### Calculated work function and density of states near the Fermi level for films with (11-20) faces

The table lists work function and density of states near the Fermi level for 8 films with (11-20) faces, calculated with PBE in VASP. Before the calculations, each structure was relaxed using PBEsol.

| crystal | crystal structure | film | work function (eV) | DOS within 0.2 eV of the Fermi level (states/eV per atom) |
|---|---|---|---|---|
| TiS(11-20) | WC type | 11.3 Å | 3.5 | 0.81 |
| VAl(11-20) | WC type | 8.2 Å | 4.0 | 1.17 |
| Al2Ni(11-20) | CdI2 type | 5.6 Å | 4.4 | 0.61 |
| Ta2C(11-20) | CdI2 type | 7.7 Å | 3.6 | 0.63 |
| Ni2SbAs(11-20) | P-6m2 | 9.4 Å | 4.7 | 0.63 |
| MoC(11-20) | WC type | 5.8 Å | 4.2 | 0.55 |
| MoP(11-20) | WC type | 11.2 Å | 4.5 | 0.72 |
| YB2(11-20) | P6/mmm | 9.8 Å | 3.0 | 0.48 |

Knowing the work function of an entry says little about its density of states near the Fermi level in this table. Of all entries, VAl(11-20) reaches the highest density of states near the Fermi level (1.17 states/eV per atom), while YB2(11-20) has the lowest (0.48 states/eV per atom).